Point defects in crystals that contain lithium, with calculated maximum shift of a host atom and density of states near the Fermi level

Calculations with PBEsol in GPAW gave the maximum shift of a host atom and density of states near the Fermi level of the 9 point defects in crystals that contain lithium listed here.

```
crystal	crystal structure	defect	max. shift of a host atom (Å)	DOS within 0.4 eV of the Fermi level (states/eV per atom)
Li2Fe2AsP	P4mm	As vacancy, cell of 23 atoms	0.2	0.54
Li	R-3m	Li vacancy (site 1 of 2), cell of 47 atoms	0.1	0.47
Li2GaRh	F-43m	Rh-on-Ga antisite, cell of 32 atoms	0.0	0.42
Li3Au	Fm-3m	Au-on-Li antisite (next to 4 Au and 4 Li), cell of 32 atoms	0.1	0.33
LiPd	WC type	Pd vacancy, cell of 35 atoms	0.1	0.33
Na2Li4InSb	R-3m	In vacancy, cell of 31 atoms	0.2	0.29
Li2Ga	Cmcm	Ga-on-Li antisite (8-fold site), cell of 36 atoms	0.1	0.23
Li3GaIn	R3m	Li-on-In antisite, cell of 35 atoms	0.1	0.22
Li3Ga2	R-3m	Ga-on-Li antisite (next to 8 Ga and 6 Li), cell of 35 atoms	0.1	0.21
```

The highest density of states near the Fermi level was calculated for the As vacancy in Li2Fe2AsP, at 0.54 states/eV per atom, and the lowest density of states near the Fermi level for the Ga-on-Li antisite in Li3Ga2, at 0.21 states/eV per atom. The density of states near the Fermi level and the maximum shift of a host atom showed no evident connection among these crystals.